**Calculated band gaps of crystals that contain oxygen**

Calculations with PBE+D3(BJ) in GPAW gave the band gaps of 12 crystals that contain oxygen. The table shows the results. The geometries come from an earlier relaxation with PBEsol. The formula alone gives the mean atomic mass. No calculation is needed for it.

```
crystal            mean atomic mass (u)  band gap (eV)
CsPH2O4 (P2_1)                       29            5.4
Li8SiO6 (P6_3cm)                     12            4.7
MgSiO3 (C2/m)                        20            4.7
SiGeO4 (F-43m)                       27            4.3
KNa2AsO4 (I-42m)                     28            3.8
TeO2 (P2_12_12_1)                    53            2.9
SnO2 (P6_222)                        50            2.0
SrSnO3 (Imma)                        51            2.0
In4SiSnO10 (Amm2)                    48            1.4
GeSnO4 (P2_1/c)                      43            1.0
ZnO (zinc blende)                    41            0.7
KAuO (P6_3/mmc)                      84            0.0
```

The band gap ranges from 0.0 eV for KAuO to 5.4 eV for CsPH2O4. The band gap and the mean atomic mass tend to move in opposite directions. A larger band gap usually goes with a lower mean atomic mass. TeO2 and ZnO go against this trend. TeO2 has the larger band gap of the two, 2.9 eV against 0.7 eV. Yet its mean atomic mass is higher: 53 u against 41 u. We can split the table in two. The 4 crystals that contain tin average 1.6 eV in band gap. The others average 3.3 eV.